## Crystals that contain platinum: Poisson's ratio and elastic constant C11

This memo covers 7 crystals that contain platinum. Their Poisson's ratio and elastic constant C11 were calculated with LAMMPS 22 Jul 2025 using MEAM, and the results are tabulated below. Unlike the other columns, the mean atomic mass is fixed by the formula and not calculated.

| crystal | structure | Poisson's ratio | mean atomic mass (u) | C11 (GPa) |
|---|---|---|---|---|
| CoPt7 | Fm-3m | 0.38 | 178 | 333.6 |
| CoPt | WC type | 0.36 | 127 | 373.2 |
| Cu3Pt2 | R-3m | 0.37 | 116 | 299.1 |
| AlPt | P2_13 | 0.35 | 111 | 360.9 |
| Cu4Pt | R-3m | 0.36 | 90 | 274.0 |
| Co7Pt | Fm-3m | 0.32 | 76 | 305.7 |
| V8Pt | I4/mmm | 0.34 | 67 | 236.8 |

The highest elastic constant C11 belongs to CoPt (373.2 GPa) and the lowest to V8Pt (236.8 GPa). On the whole, crystals with a higher mean atomic mass also have a higher elastic constant C11. This does not hold for every pair. CoPt7 has the higher mean atomic mass (178 u against 127 u for CoPt), yet its elastic constant C11 is lower: 333.6 GPa against 373.2 GPa. For the 3 entries that contain cobalt, the mean elastic constant C11 is 337.5 GPa. The remaining entries have a mean of 292.7 GPa.